The formation energy and minimum optical phonon frequency of 19 crystals that contain yttrium appear in the table that follows. They come from calculations with MACE-MPA-0, carried out in MACE 0.3.16. The mean atomic mass is not a result of the calculations. It follows directly from the chemical formula.

```
crystal            formation energy (eV/atom)  mean atomic mass (u)  min. optical phonon at Γ (cm⁻¹)
KYMgH6 (P3m1)                          -0.306                 17.60                             -700
YSc3Al2O9 (P3m1)                       -3.206                 28.12                             -224
Y2Sc3Al3N8 (Cm)                        -1.450                 31.61                             -226
LaY3B4O12 (R32)                        -3.245                 32.04                              -31
YSc6InN8 (Pmm2)                        -1.621                 36.59                               90
LuYAl2O6 (Pm)                          -3.395                 41.38                               78
YSc2InN4 (I-4m2)                       -1.308                 43.71                              142
Y2NiSiS6 (P4/mmm)                      -0.858                 45.70                             -158
YSbO4 (I4_1/amd)                       -2.400                 45.78                               67
YSc2In2N5 (C2/m)                       -1.002                 47.85                              109
La2YAlO6 (P4/mmm)                      -3.218                 48.97                             -255
YSb5O12 (R-3m)                         -1.853                 49.43                               53
CeYNi6B4 (P6/mmm)                      -0.436                 52.04                              -49
BaCaYTaO6 (F-43m)                      -3.220                 54.33                             -188
LaYO3 (R3c)                            -3.628                 55.16                              109
LaYIn2O6 (P4/mmm)                      -2.199                 55.35                             -225
La4Y2O9 (R3)                           -3.595                 58.50                               79
BaY2HfO6 (R32)                         -3.247                 58.96                             -234
KYHf2Se6 (Amm2)                        -1.268                 95.88                              -52
```

No clear tendency links the minimum optical phonon frequencies to the formation energies of these crystals. YSc3Al2O9 and Y2Sc3Al3N8 have almost the same minimum optical phonon frequency, -224 cm⁻¹ and -226 cm⁻¹, but clearly different formation energies: -3.206 eV/atom and -1.450 eV/atom. At one end of the range of minimum optical phonon frequencies stands YSc2InN4, with 142 cm⁻¹. At the other end is KYMgH6, with -700 cm⁻¹.

Where a phonon frequency is listed as negative, it is in fact imaginary. Such a mode indicates that this form of the structure is unstable.